**Computed maximum lasting d-shell moment and maximum instantaneous d-shell moment in crystals that contain manganese**

Using w2dynamics 1.1.5 on the bands of Quantum ESPRESSO 7.5 with PBEsol+DMFT, I calculated the maximum lasting d-shell moment and maximum instantaneous d-shell moment of 17 crystals that contain manganese, as listed below. The crystal structures had been relaxed with r2SCAN before these calculations. The calculations assume a paramagnet at 600 K.

```
crystal               max. lasting moment of a d shell (μB)  max. instantaneous moment of a d shell (μB)
Mn3Al2Re (Amm2)                                         0.6                                         2.12
MnAl (CsCl type)                                        2.5                                         2.90
Mn5Al4Ga (P4/mmm)                                       2.6                                         3.01
MnGaRu2 (Heusler)                                       2.8                                         3.16
MnFe7 (Fm-3m)                                           2.9                                         3.30
Mn3Cd2Re3Ge4 (Cmmm)                                     3.1                                         3.35
Mn2AlCo (F-43m)                                         3.2                                         3.42
MnCr3Co4Ge4 (C2/m)                                      3.2                                         3.42
MnAlCu2 (Heusler)                                       3.3                                         3.51
MnNi3 (I4/mmm)                                          3.4                                         3.61
MnCo5Pt2 (I4/mmm)                                       3.6                                         3.76
MnNi6Sn (Fm-3m)                                         3.7                                         3.82
Mn2FeNiO6 (R3)                                          3.8                                         3.79
MnAu2Sn (Heusler)                                       3.8                                         3.92
MnCu4HgGe2Te8 (Amm2)                                    4.3                                         4.36
MnBe3Se4 (P-43m)                                        4.8                                         4.80
MnO (wurtzite)                                          4.8                                         4.85
```

The maximum instantaneous d-shell moment ranged from 2.12 μB for Mn3Al2Re up to 4.85 μB for MnO. There was a general tendency for a larger maximum instantaneous d-shell moment to go with a larger maximum lasting d-shell moment.

One exception was MnNi6Sn: its maximum instantaneous d-shell moment was larger than that of Mn2FeNiO6 (3.82 μB against 3.79 μB), yet its maximum lasting d-shell moment was smaller (3.7 μB against 3.8 μB). Averaged over the 5 crystals that contain aluminium, the maximum instantaneous d-shell moment was 2.99 μB. For the others the mean was 3.84 μB.